Calculations with PET-OMAD-S in UPET supplied the bulk modulus and mean nearest-neighbour distance shown below for 18 crystals with the zinc-blende structure.

| crystal | bulk modulus (GPa) | mean nearest-neighbour distance (Å) |
|---|---|---|
| YTe | 39 | 2.9304 |
| ZrC | 149 | 2.1852 |
| BeO | 209 | 1.6465 |
| HfC | 158 | 2.1651 |
| HfN | 194 | 2.1056 |
| BP | 159 | 1.9567 |
| SnC | 128 | 2.1795 |
| CdSe | 51 | 2.6344 |
| BSb | 99 | 2.2617 |
| CuS | 93 | 2.2198 |
| HgS | 58 | 2.5433 |
| AlAs | 67 | 2.4593 |
| AlP | 83 | 2.3687 |
| CdTe | 41 | 2.8129 |
| AgBr | 35 | 2.6588 |
| InN | 131 | 2.1610 |
| PdTe | 83 | 2.5858 |
| BeTe | 58 | 2.4314 |

The bulk modulus and the mean nearest-neighbour distance broadly move in opposite directions: where the former is higher, the latter is usually smaller. The tendency does not hold for PdTe and BeTe. With a bulk modulus of 83 GPa, PdTe exceeds BeTe (58 GPa), while its mean nearest-neighbour distance of 2.5858 Å is larger than the 2.4314 Å of BeTe. The 4 crystals that contain tellurium have a mean bulk modulus of 55 GPa, against 115 GPa for the others. The bulk modulus is highest for BeO and lowest for AgBr, the two values being 209 GPa and 35 GPa.